This section reports calculated values of the elastic constant C11, bulk modulus, Young's modulus and Poisson's ratio for 10 crystals that contain fluorine. All calculations were carried out in UPET at the PET-MAD-S 1.6 level.

| crystal | C11 (GPa) | bulk modulus (GPa) | Young's modulus (GPa) | Poisson's ratio |
|---|---|---|---|---|
| NaInF4 (R-3m) | 125.1 | 69.2 | 75.48 | 0.318 |
| ZnTlF3 (cubic perovskite) | 122.3 | 81.4 | 85.23 | 0.325 |
| CsRbMg2F6 (P4/mmm) | 121.7 | 73.9 | 111.62 | 0.248 |
| CsZnF3 (cubic perovskite) | 107.0 | 75.9 | 92.03 | 0.298 |
| RbLuF4 (R-3m) | 100.2 | 59.2 | 71.55 | 0.299 |
| NaAgF2 (R-3m) | 73.8 | 58.8 | 30.02 | 0.415 |
| CuPbPF (P4/mmm) | 73.1 | 63.9 | 75.20 | 0.304 |
| GaInF6 (R-3) | 69.0 | 33.4 | 75.55 | 0.122 |
| H4NF (P6_3mc) | 41.0 | 32.0 | 14.77 | 0.423 |
| CsAgClF (P4/mmm) | 19.2 | 21.5 | 21.92 | 0.330 |

The highest Poisson's ratio in the table belongs to H4NF (0.423), whereas the lowest Poisson's ratio is found for GaInF6 (0.122). The Poisson's ratio and the Young's modulus show a broad tendency to run in opposite directions. Crystals with a higher Poisson's ratio mostly have a lower Young's modulus.

The trend does not hold for all pairs. The Poisson's ratio of ZnTlF3 is higher than that of RbLuF4 (0.325 against 0.299), but its Young's modulus is higher (85.23 GPa against 71.55 GPa). With a Poisson's ratio of 0.325, ZnTlF3 is nearly matched by CsAgClF (0.330) in this respect, yet the Young's modulus differs markedly, being 85.23 GPa for ZnTlF3 and 21.92 GPa for CsAgClF.